For 10 films that contain tin we computed the surface energy and density of states near the Fermi level at the PBE level in GPAW. The results are given in the following table.

```json
[
  {"crystal": "Ti3Sn(0001)", "crystal structure": "P6_3/mmc", "film": "9.5 Å", "surface energy (J/m²)": 1.53, "DOS within 0.2 eV of the Fermi level (states/eV per atom)": 1.5},
  {"crystal": "TiCuSn(10-10)", "crystal structure": "P6_3mc", "film": "15.3 Å", "surface energy (J/m²)": 1.31, "DOS within 0.2 eV of the Fermi level (states/eV per atom)": 0.7},
  {"crystal": "NiCu2Sn(001)", "crystal structure": "Cmcm", "film": "8.6 Å", "surface energy (J/m²)": 0.99, "DOS within 0.2 eV of the Fermi level (states/eV per atom)": 0.5},
  {"crystal": "NiCuAgSn(100)", "crystal structure": "Pmn2_1", "film": "6.7 Å", "surface energy (J/m²)": 0.90, "DOS within 0.2 eV of the Fermi level (states/eV per atom)": 0.6},
  {"crystal": "Cu3AuSn4(010)", "crystal structure": "C2/m", "film": "8.5 Å", "surface energy (J/m²)": 0.74, "DOS within 0.2 eV of the Fermi level (states/eV per atom)": 0.5},
  {"crystal": "Cu2AgSn(010)", "crystal structure": "P2_1/m", "film": "6.7 Å", "surface energy (J/m²)": 0.73, "DOS within 0.2 eV of the Fermi level (states/eV per atom)": 0.3},
  {"crystal": "ZnNiSn8(100)", "crystal structure": "C222", "film": "9.7 Å", "surface energy (J/m²)": 0.51, "DOS within 0.2 eV of the Fermi level (states/eV per atom)": 0.5},
  {"crystal": "CuAgSn(001)", "crystal structure": "I4/mmm", "film": "19.2 Å", "surface energy (J/m²)": 0.44, "DOS within 0.2 eV of the Fermi level (states/eV per atom)": 0.3},
  {"crystal": "GeSn(010)", "crystal structure": "Fmmm", "film": "5.5 Å", "surface energy (J/m²)": 0.39, "DOS within 0.2 eV of the Fermi level (states/eV per atom)": 0.5},
  {"crystal": "PtSn3Te8(10-10)", "crystal structure": "P-3m1", "film": "3.7 Å", "surface energy (J/m²)": 0.30, "DOS within 0.2 eV of the Fermi level (states/eV per atom)": 0.2}
]
```

As a rule of thumb for this table, the higher the surface energy, the higher the density of states near the Fermi level, although the trend is not strict. For Cu2AgSn(010) against GeSn(010) it works the other way: the higher surface energy belongs to Cu2AgSn(010) (0.73 J/m² against 0.39 J/m²), but the density of states near the Fermi level of Cu2AgSn(010) is lower (0.3 states/eV per atom against 0.5 states/eV per atom). Looking at the surface energy, Ti3Sn(0001) comes out on top with 1.53 J/m², and PtSn3Te8(10-10) comes last with 0.30 J/m².